**Log entry, crystals that contain sulfur: band gaps**

We ran PBEsol+D3(BJ) calculations in GPAW on 13 crystals that contain sulfur and collected their band gaps in the table below. The crystal structures were relaxed beforehand with r2SCAN, not with the method used for these values. Keep in mind that the mean atomic mass is fixed by the formula and is not an output of the calculations.

\begin{tabular}{lrrr}
\hline
crystal & structure & mean atomic mass (u) & band gap (eV) \\
\hline
SrC2S2N2 & C2/c & 29.11 & 3.769 \\
Mg3Se2S & I-4m2 & 43.82 & 2.577 \\
Na2SrSnS4 & I-42m & 47.57 & 2.293 \\
Mg3Zn3Se4S2 & Pmn2\_1 & 54.09 & 1.902 \\
MgZn3Se2S2 & C2 & 55.31 & 1.828 \\
K5NaS3 & P-62m & 34.96 & 1.398 \\
AlGaIn2S5O & Cm & 50.26 & 0.495 \\
MgCd2Hg3S6 & Cm & 86.94 & 0.371 \\
Sr2Au2SeSF2 & P4mm & 89.78 & 0.301 \\
GaAgHg2S4 & Pmn2\_1 & 88.38 & 0.224 \\
CdAu2GeS4 & Amm2 & 88.40 & 0.000 \\
Cu2HgSnS4 & I-42m & 71.83 & 0.000 \\
CdCu2GeS4 & Ama2 & 55.05 & 0.000 \\
\hline
\end{tabular}

The band gap and the mean atomic mass mostly move in opposite directions here, with a few crystals out of step. Take MgCd2Hg3S6 (band gap 0.371 eV, mean atomic mass 86.94 u) and CdCu2GeS4 (band gap 0.000 eV, mean atomic mass 55.05 u). The first has the larger band gap, but its mean atomic mass is higher, which goes against the trend. The 3 crystals that contain cadmium have a mean band gap of 0.124 eV. The others average 1.479 eV.